**Band gaps of crystals that contain oxygen**

Listed here are 16 crystals that contain oxygen with their band gaps. The values come from calculations with r2SCAN, run in VASP 6.6.1. Relaxed structures served as input, obtained beforehand with PBEsol. The column of mean atomic masses is taken from the formulas and not from the calculations.

| crystal | structure | band gap (eV) | mean atomic mass (u) |
|---|---|---|---|
| NaZr2GaO6 | P4/mmm | 0.000 | 37.1 |
| CoAgO2 | P6_3/mmc | 1.059 | 49.7 |
| ZrSiO4 | I-4m2 | 3.872 | 30.6 |
| BaHf2PbO6 | Pmm2 | 4.069 | 79.8 |
| WSeO6 | Pmm2 | 0.000 | 44.9 |
| ZnO | rock salt | 1.548 | 40.7 |
| TaWO4 | I4_1md | 0.000 | 71.5 |
| TaFeSnPbO6 | F-43m | 1.139 | 65.9 |
| GeO2 | P4_32_12 | 3.866 | 34.9 |
| HfTiPb2O6 | I4mm | 2.634 | 73.7 |
| LaO | rock salt | 0.000 | 77.5 |
| PdO | P4_2/mmc | 0.000 | 61.2 |
| TiSnO4 | Cmmm | 2.164 | 38.4 |
| AgNbO3 | cubic perovskite | 1.773 | 49.8 |
| KLaRuSnO6 | F-43m | 0.000 | 49.4 |
| LaCuSO | P4/nmm | 1.936 | 62.6 |

Close in mean atomic mass at 49.8 u and 49.4 u, AgNbO3 and KLaRuSnO6 stand well apart in band gap, at 1.773 eV and 0.000 eV. The mean atomic mass gives little guide to the band gap here.